Crystals of space group Pa-3 that contain tellurium: lattice parameter a and density

For 7 crystals of space group Pa-3 that contain tellurium I ran PBEsol calculations in VASP. The table gives the resulting lattice parameter a and density. The mean atomic mass is not a calculated result. It follows from the formula.

```
crystal,a (Å),density (g/cm³),mean atomic mass (u)
RhTe2,6.4294,8.9,119.4
IrTe2,6.4548,11.1,149.1
PtTe2,6.5898,10.5,150.1
TaTe2,6.7843,9.3,145.4
NbTe2,6.7928,7.4,116.0
MgTe2,6.9995,5.4,93.2
HfTe2,7.0104,8.4,144.6
```

Crystals with a larger lattice parameter a mostly have a lower density. Compare PtTe2 and RhTe2. The lattice parameter a of PtTe2 is larger (6.5898 Å against 6.4294 Å), but its density, 10.5 g/cm³, is higher than that of RhTe2, 8.9 g/cm³. For MgTe2 and HfTe2 the lattice parameter a is almost equal (6.9995 Å, 7.0104 Å). Their densities differ clearly, 5.4 g/cm³ and 8.4 g/cm³. The lattice parameter a ranges from 6.4294 Å for RhTe2 to 7.0104 Å for HfTe2.